**Table of band gap and lattice parameter a for crystals of space group I4/mmm that contain lead**

6 crystals of space group I4/mmm that contain lead listed. Their band gap and lattice parameter a were calculated with PBE+D3(BJ), run in VASP. Mean atomic mass is not a calculated result. It follows from the formula.

| crystal | band gap (eV) | a (Å) | mean atomic mass (u) |
|---|---|---|---|
| Nb2PbAs2O9 | 1.28 | 4.05 | 49.1 |
| Nb2PbSb2O9 | 1.21 | 3.90 | 55.8 |
| PbF4 | 1.89 | 4.35 | 56.6 |
| Nb2PbBi2O9 | 1.34 | 3.92 | 68.2 |
| PdPb2 | 0.00 | 3.41 | 173.6 |
| PtPb2 | 0.00 | 3.40 | 203.2 |

Most crystals here follow one pattern. The larger the lattice parameter a, the larger the band gap. A few break it. Nb2PbAs2O9 and Nb2PbBi2O9 go against this. Lattice parameter a: 4.05 Å for Nb2PbAs2O9, 3.92 Å for Nb2PbBi2O9. Band gap: 1.28 eV for Nb2PbAs2O9, 1.34 eV for Nb2PbBi2O9. So Nb2PbAs2O9 has the larger lattice parameter a but the smaller band gap.

Largest value of lattice parameter a is for PbF4 (4.35 Å). Smallest is for PtPb2 (3.40 Å). Series with one element swapped down its group: Nb2PbAs2O9 4.05 Å, Nb2PbSb2O9 3.90 Å, Nb2PbBi2O9 3.92 Å. Lattice parameter a has no consistent trend.